Films that contain magnesium and their electron affinity, ionisation energy and band gap

Calculations with PBE0@PBE, carried out in GPAW 26.7.0, yielded the electron affinity, ionisation energy and band gap of the 10 films that contain magnesium shown in the table. The structures used had been relaxed beforehand with PBE.

| crystal | crystal structure | film | electron affinity (eV) | ionisation energy (eV) | band gap (eV) |
|---|---|---|---|---|---|
| Mg2SO(110) | P4/mmm | 4.9 Å | 2.087 | 7.3 | 5.171 |
| MgZn3Se2S2(11-20) | P3m1 | 10.0 Å | 3.080 | 7.0 | 3.878 |
| Mg2CdO3(010) | Immm | 4.5 Å | 2.787 | 6.6 | 3.849 |
| Mg3TeSeS(11-20) | P3m1 | 8.6 Å | 2.843 | 6.6 | 3.771 |
| SrMgS2(001) | – | 12 Å, Mg at the surface | 3.687 | 7.0 | 3.327 |
| MgZnO2(11-20) | R-3m | 4.6 Å | 3.527 | 6.1 | 2.598 |
| MgCd2O3(10-10) | P-3m1 | 5.6 Å | 4.575 | 7.1 | 2.552 |
| Mg2PBr(11-20) | R3m | 12.7 Å | 3.571 | 6.0 | 2.394 |
| SrMg2N2(11-20) | P-3m1 | 7.3 Å | 2.211 | 4.5 | 2.298 |
| MgHgTeSe(11-20) | R3m | 13.5 Å | 3.812 | 6.1 | 2.261 |

A general tendency is observed for the ionisation energy and the band gap to rise together. The tendency is not followed by MgCd2O3(10-10) and Mg2CdO3(010). Although the ionisation energy of MgCd2O3(10-10) is higher (7.1 eV against 6.6 eV), its band gap is smaller than that of Mg2CdO3(010) (2.552 eV against 3.849 eV). With 5.171 eV, the band gap of Mg2SO(110) is the largest in the table. That of MgHgTeSe(11-20), 2.261 eV, is the smallest.